## Maximum atomic spin moment, degree of spin polarisation near the Fermi level and density of states near the Fermi level in crystals that contain nitrogen from calculations

For 11 crystals that contain nitrogen, the maximum atomic spin moment, degree of spin polarisation near the Fermi level and density of states near the Fermi level were calculated with LDA. The calculations were done in Quantum ESPRESSO. The table shows the results. The mean atomic mass column was not calculated. It comes from the formula of each crystal.

| crystal | max. spin moment of an atom (μB) | degree of spin polarisation (%) | mean atomic mass (u) | DOS within 0.2 eV of the Fermi level (states/eV per atom) |
|---|---|---|---|---|
| Mn6ZnAgN2 (P4/mmm) | 2.41 | 16.6 | 53.09 | 0.937 |
| NaMn6ZnN2 (P4/mmm) | 2.22 | 14.7 | 44.60 | 0.938 |
| Fe3RhN (Pm-3m) | 1.84 | 4.1 | 56.89 | 1.273 |
| Hf2NbCr2N5 (R3m) | 1.71 | 12.7 | 62.39 | 0.442 |
| HfTaCrN3 (P3m1) | 1.60 | 10.6 | 75.58 | 0.377 |
| NbCrN2 (R-3m) | 1.53 | 7.7 | 43.23 | 0.496 |
| Nb4CrN5 (R-3m) | 1.51 | 7.4 | 49.37 | 0.472 |
| Mn2CrGaN (P4/mmm) | 1.04 | 4.7 | 49.12 | 0.959 |
| ScMn2CrN (P4/mmm) | 0.98 | 3.4 | 44.17 | 1.066 |
| Mn2CrAlN (P4/mmm) | 0.96 | 6.3 | 40.57 | 0.962 |
| Mn6GaPdN2 (Fm-3m) | 0.27 | 1.5 | 53.38 | 1.088 |

Of all crystals in the table, Mn6ZnAgN2 has the largest maximum atomic spin moment, at 2.41 μB. Mn6GaPdN2 has the smallest maximum atomic spin moment, at 0.27 μB. The columns for maximum atomic spin moment and degree of spin polarisation near the Fermi level show a trend. The degree of spin polarisation near the Fermi level mostly increases as the maximum atomic spin moment increases. The trend does not hold for Fe3RhN and NbCrN2. Fe3RhN has a maximum atomic spin moment of 1.84 μB, while NbCrN2 has 1.53 μB. However, Fe3RhN has a degree of spin polarisation near the Fermi level of 4.1 %, which is lower than the 7.7 % of NbCrN2. Not every crystal here has been made. Some exist only on paper. The calculations do not tell us which ones can be made.